Computed Debye temperature and Young's modulus of crystals that contain cobalt

Calculations with MACE-MPA-0, performed in MACE, yield the Debye temperature and Young's modulus of the 10 crystals that contain cobalt listed below.

| crystal | elastic Debye temperature (K) | Young's modulus (GPa) |
|---|---|---|
| Al2FeCo (Heusler) | 651.52 | 296.13 |
| FeCo2Ni4Cu (Pmm2) | 485.82 | 241.62 |
| Co3Pd (Cmmm) | 466.36 | 256.63 |
| Ti3Co3SiGe2 (P-62m) | 454.88 | 188.71 |
| TaVCo6 (Cmmm) | 446.33 | 250.08 |
| CoNi6Sn (P4/mmm) | 445.34 | 224.57 |
| TiTa2Co9 (R3m) | 429.35 | 247.39 |
| CoNi2Cu4 (Imm2) | 401.85 | 172.89 |
| CoPtB (Ima2) | 297.29 | 145.83 |
| CoCuTe4 (P2_1/c) | 262.06 | 97.24 |

The Young's modulus ranges from 97.24 GPa for CoCuTe4 to 296.13 GPa for Al2FeCo. Crystals with a higher Young's modulus tend to have a higher Debye temperature as well. Of TiTa2Co9 and Ti3Co3SiGe2, it is TiTa2Co9 that has the higher Young's modulus (247.39 GPa, against 188.71 GPa for Ti3Co3SiGe2). Its Debye temperature, however, is lower: 429.35 K against 454.88 K. The 3 crystals that contain copper have a mean Young's modulus of 170.58 GPa. For the remaining crystals the mean is 229.91 GPa.